**Calculated maximum zone-centre phonon frequency without LO shift and Debye temperature of crystals of three elements**

Using UPET at the PET-OMat-S level, the maximum zone-centre phonon frequency without LO shift and Debye temperature were worked out for 15 crystals of three elements, as the table shows. No calculation was needed for the mean atomic mass, which followed from each formula.

\begin{tabular}{lrrrr}
\hline
crystal & structure & mean atomic mass (u) & max. phonon at Γ, no LO shift (cm⁻¹) & elastic Debye temperature (K) \\
\hline
HfMoN2 & P312 & 75.61 & 572.5 & 541 \\
Mg3Cu3Bi4 & P-43m & 109.95 & 183.2 & 59 \\
TaAlGa2 & I-4m2 & 86.84 & 283.1 & 389 \\
CoRu2Si6 & P-3m1 & 47.73 & 338.8 & 367 \\
Al2CS & P3m1 & 24.51 & 706.0 & 625 \\
Hf2Nb3N5 & R-3m & 70.57 & 531.8 & 458 \\
Pt2RhIr & P3m1 & 171.32 & 214.9 & 279 \\
FeMo4S8 & F-43m & 53.55 & 429.9 & 289 \\
NiCu2Pt & Cm & 95.22 & 251.6 & 320 \\
Mg3H2Cl4 & I4/mmm & 24.08 & 1611.6 & 328 \\
TiNi4W & F-43m & 77.75 & 414.3 & 435 \\
MgZnSe2 & P3m1 & 61.91 & 280.0 & 249 \\
Cd4HgTe5 & Imm2 & 128.82 & 143.0 & 149 \\
Sc7InN8 & R-3m & 33.85 & 632.2 & 767 \\
Fe2NiPt & I4/mmm & 91.37 & 267.6 & 452 \\
\hline
\end{tabular}

The maximum zone-centre phonon frequency without LO shift and the mean atomic mass tended to move in opposite directions in this table. The tendency did not hold for HfMoN2 and CoRu2Si6. Although HfMoN2 had the higher maximum zone-centre phonon frequency without LO shift, 572.5 cm⁻¹ against 338.8 cm⁻¹, its mean atomic mass was higher (75.61 u against 47.73 u). The maximum zone-centre phonon frequency without LO shift ranged from 143.0 cm⁻¹ for Cd4HgTe5 to 1611.6 cm⁻¹ for Mg3H2Cl4.